**Table of densities of states near the Fermi level for crystals that contain aluminium**

For 16 crystals that contain aluminium, the densities of states near the Fermi level were calculated with LDA. The program used was Quantum ESPRESSO. The table below shows the results. The crystal structures were relaxed beforehand with a different method, r2SCAN. Unlike the other columns, the mean atomic mass is fixed by the formula and needs no calculation.

| crystal | DOS within 0.2 eV of the Fermi level (states/eV per atom) | mean atomic mass (u) |
|---|---|---|
| AlBSb2 (R3m) | 0.04 | 70.33 |
| AlIn2As2N (Imm2) | 0.09 | 70.08 |
| VAlFe2 (Heusler) | 0.12 | 47.40 |
| AlMoB (Cmcm) | 0.24 | 44.58 |
| ZrHf3Al2C2 (P3m1) | 0.32 | 88.09 |
| Al3Cu (Cu3Au type) | 0.34 | 36.12 |
| Al4CuIr (I422) | 0.38 | 60.62 |
| TaAl3Ni2 (P4/mmm) | 0.39 | 63.21 |
| Al4Ni2IrRu (Pmm2) | 0.44 | 64.83 |
| CaAl2 (cubic Laves) | 0.48 | 31.35 |
| TiAl3Ni2 (P4/mmm) | 0.56 | 41.03 |
| TiAl2CoNi2 (Amm2) | 0.62 | 46.36 |
| Al3NiPtMo (Amm2) | 0.65 | 71.78 |
| NbAlRhRu (P4mm) | 0.66 | 80.97 |
| ZrAl (Cmcm) | 0.73 | 59.10 |
| TaNb2Al2W3 (C2) | 0.98 | 121.53 |

The density of states near the Fermi level is highest for TaNb2Al2W3, at 0.98 states/eV per atom, and lowest for AlBSb2, at 0.04 states/eV per atom. The mean atomic mass does not follow the density of states near the Fermi level in any clear way for these crystals.